**Computed minimum optical phonon frequency, elastic constant C44 and lattice thermal conductivity at 300 K of selected crystals that contain arsenic**

The minimum optical phonon frequency, elastic constant C44 and lattice thermal conductivity at 300 K of 12 crystals that contain arsenic are given in the table below. None of these values is measured: each was calculated with PBEsol in Quantum ESPRESSO.

| crystal | structure | min. optical phonon at Γ (cm⁻¹) | C44 (GPa) | lattice thermal conductivity at 300 K (W/(m K)) |
|---|---|---|---|---|
| LiZnAs | half-Heusler | 182.76 | 49.0 | 7 |
| B2SbAs | P-4m2 | 152.99 | 120.6 | 291 |
| AlB2AsP2 | I-4m2 | 143.71 | 100.0 | 113 |
| BAs | wurtzite | 130.34 | 107.0 | 909 |
| B2SbAs | R3m | 110.85 | 92.2 | 289 |
| KMgAs | P4/nmm | 99.58 | 13.4 | 4 |
| Al2BAsP2 | I-4m2 | 91.81 | 60.3 | 24 |
| Al2GaAsP2 | I-4m2 | 91.52 | 57.9 | 38 |
| NaMgAs | P4/nmm | 83.15 | 15.9 | 2 |
| AlBAs2 | P3m1 | 77.74 | 46.4 | 46 |
| GaAs | wurtzite | 53.85 | 34.3 | 31 |
| Al2SbAs | P3m1 | 52.90 | 26.0 | 29 |

- The lattice thermal conductivity at 300 K is highest for BAs, at 909 W/(m K), and lowest for NaMgAs, at 2 W/(m K).
- On the whole, crystals with a higher elastic constant C44 also have a higher lattice thermal conductivity at 300 K, although the pattern is not perfect.
- One exception concerns Al2BAsP2 and AlBAs2. The elastic constant C44 is higher for Al2BAsP2 (60.3 GPa) than for AlBAs2 (46.4 GPa), while the lattice thermal conductivity at 300 K of Al2BAsP2, at 24 W/(m K), is lower than that of AlBAs2, at 46 W/(m K).
- Another case that does not fit is LiZnAs against GaAs. Although LiZnAs has the higher elastic constant C44, at 49.0 GPa rather than 34.3 GPa, its lattice thermal conductivity at 300 K of 7 W/(m K) is lower than the 31 W/(m K) calculated for GaAs.
- The mean lattice thermal conductivity at 300 K is 279 W/(m K) for the 6 crystals that contain boron and 18 W/(m K) for all the others.